## Degree of spin polarisation near the Fermi level and volume per atom of crystals that contain manganese

Listed below are 12 crystals that contain manganese together with their degree of spin polarisation near the Fermi level and volume per atom, each obtained from a PBE calculation in SIESTA 5.4.2.

| crystal | degree of spin polarisation (%) | volume per atom (Å³) |
|---|---|---|
| MnCrO4 (Cmmm) | 75 | 9.5 |
| MnInO3 (R3m) | 67 | 12.2 |
| MnCoNi6 (P4/mmm) | 66 | 11.2 |
| MnNi6Pt (P4/mmm) | 54 | 11.9 |
| Ti2MnFe (P4/mmm) | 50 | 13.2 |
| Ti2MnRu (P4/mmm) | 46 | 14.1 |
| MnFeNi5Pd (P4/mmm) | 46 | 11.9 |
| SrCaMn2Bi4 (P4mm) | 30 | 29.3 |
| MnNi2Ge (Heusler) | 22 | 12.3 |
| MnCu2SnS4 (I-42m) | 19 | 20.8 |
| MnPd3 (Cu3Au type) | 17 | 15.1 |
| MnPd3 (I4/mmm) | 5 | 15.1 |

Of the crystals listed, SrCaMn2Bi4 has the largest volume per atom, at 29.3 Å³, and MnCrO4 the smallest volume per atom, at 9.5 Å³. The degree of spin polarisation near the Fermi level and the volume per atom broadly move in opposite directions: entries whose degree of spin polarisation near the Fermi level is higher mostly have a volume per atom that is smaller. An exception is SrCaMn2Bi4 compared with MnPd3 (Cu3Au type): although the degree of spin polarisation near the Fermi level of SrCaMn2Bi4 is higher (30 % against 17 %), its volume per atom is larger (29.3 Å³ against 15.1 Å³).